Computed values: mean nearest-neighbour distance and density of crystals that contain zinc

In this example, VASP 6.6.1 and OFR2 were used to calculate the mean nearest-neighbour distance and density for 11 crystals that contain zinc, and the results are collected in the table below. Only the mean atomic mass is not calculated here. It is simply derived from the formula of each crystal.

<table>
<tr><th>crystal</th><th>structure</th><th>mean nearest-neighbour distance (Å)</th><th>density (g/cm³)</th><th>mean atomic mass (u)</th></tr>
<tr><td>Mg5ZnTe6</td><td>P-31m</td><td>2.909</td><td>5.3</td><td>79.4</td></tr>
<tr><td>HfZn3AlGa2</td><td>C2/m</td><td>2.733</td><td>7.4</td><td>77.3</td></tr>
<tr><td>Zn2HgTe3</td><td>I2_12_12_1</td><td>2.699</td><td>7.3</td><td>119.0</td></tr>
<tr><td>Zn2HgSe3</td><td>I2_12_12_1</td><td>2.513</td><td>7.2</td><td>94.7</td></tr>
<tr><td>Mg2Zn2CdS5</td><td>I-4m2</td><td>2.383</td><td>3.5</td><td>45.2</td></tr>
<tr><td>Zn6SeS5</td><td>P3m1</td><td>2.329</td><td>4.4</td><td>52.6</td></tr>
<tr><td>Zn3SnO</td><td>Pm-3m</td><td>2.307</td><td>7.1</td><td>66.2</td></tr>
<tr><td>ZnCd5O6</td><td>R32</td><td>2.137</td><td>6.8</td><td>60.3</td></tr>
<tr><td>ZnO</td><td>P6_3/mmc</td><td>1.971</td><td>6.0</td><td>40.7</td></tr>
<tr><td>MgZn2O3</td><td>P3m1</td><td>1.969</td><td>4.8</td><td>33.8</td></tr>
<tr><td>ZnCN2</td><td>R-3m</td><td>1.471</td><td>4.2</td><td>26.4</td></tr>
</table>

As a general pattern, the mean atomic mass tends to be higher where the density is higher. Some crystals may not follow it. Looking closely, HfZn3AlGa2 and Zn2HgSe3 do not fit the pattern. The density is 7.4 g/cm³ for HfZn3AlGa2 and 7.2 g/cm³ for Zn2HgSe3, while the mean atomic mass is 77.3 u for HfZn3AlGa2 and 94.7 u for Zn2HgSe3, so the mean atomic mass of HfZn3AlGa2 is lower. Looking down the column, HfZn3AlGa2 has the highest density in the table (7.4 g/cm³), while Mg2Zn2CdS5 has the lowest (3.5 g/cm³). Look at HfZn3AlGa2 next to Zn2HgTe3. Both have about the same density (7.4 g/cm³ against 7.3 g/cm³), but the mean atomic mass is 77.3 u for HfZn3AlGa2 and 119.0 u for Zn2HgTe3. If we average separately, the 3 crystals that contain magnesium reach a mean density of 4.5 g/cm³, and the rest reach 6.3 g/cm³.